Table of work function and density of states near the Fermi level for films with (001) faces that contain tantalum

This entry records work function and density of states near the Fermi level of 8 films with (001) faces that contain tantalum. The values were calculated with PBE, using GPAW. Before these calculations, the structures had been relaxed with PBEsol.

| crystal | crystal structure | film | work function (eV) | DOS within 0.2 eV of the Fermi level (states/eV per atom) |
|---|---|---|---|---|
| Ta3In(001) | – | 13 Å, In at the surface | 3.675 | 0.739 |
| TaNb2(001) | – | 10 Å, Ta at the surface | 3.721 | 0.885 |
| Ta(001) | – | 13 Å, Ta at the surface | 3.838 | 0.958 |
| Ta2WSi6(001) | C222 | 6.5 Å | 4.049 | 0.775 |
| Ta2NbSi6(001) | C222 | 19.7 Å | 4.162 | 0.568 |
| HfTa2Pt2Si4(001) | – | 13 Å, Pt at the surface | 4.789 | 0.573 |
| TaWMoSi6(001) | – | 10 Å, Ta at the surface | 4.819 | 0.433 |
| TaNi2(001) | I4/mmm | 15.6 Å | 5.046 | 0.563 |

Where the density of states near the Fermi level was higher, the work function was mostly smaller. The comparison of Ta(001) with Ta3In(001) ran the other way. With 0.958 states/eV per atom against 0.739 states/eV per atom, Ta(001) had the higher density of states near the Fermi level, yet its work function of 3.838 eV was larger than the 3.675 eV of Ta3In(001).